This table gives calculated elastic constant C11 and Poisson's ratio for 11 crystals that contain gallium. The calculations used PET-MAD-S 1.6 and were run in UPET.

```
crystal            C11 (GPa)  Poisson's ratio
TiGaAgRu (I-4m2)         204             0.37
AlGa2Sb3 (I-4m2)          92             0.27
YGaN2 (R-3m)             327             0.35
Ga6Sb3AsP2 (P3m1)        112             0.24
GaAgTe2 (I-42d)           61             0.34
Al2Ga3InN6 (P31m)        343             0.26
GaInSe2 (R3m)             70             0.26
Ga3P2N (P3m1)            178             0.26
AlGa4P5 (I-4m2)          152             0.24
GaAlAs2 (P-4m2)          128             0.25
GaInS3 (P6_3/mmc)        114             0.34
```

Although the elastic constant C11 of Ga6Sb3AsP2 (112 GPa) is close to that of GaInS3 (114 GPa), the two crystals differ markedly in Poisson's ratio, with 0.24 and 0.34. For the crystals listed, the Poisson's ratio varies without any clear dependence on the elastic constant C11. For the 3 crystals that contain phosphorus, the mean Poisson's ratio comes to 0.25, whereas the other crystals average 0.30.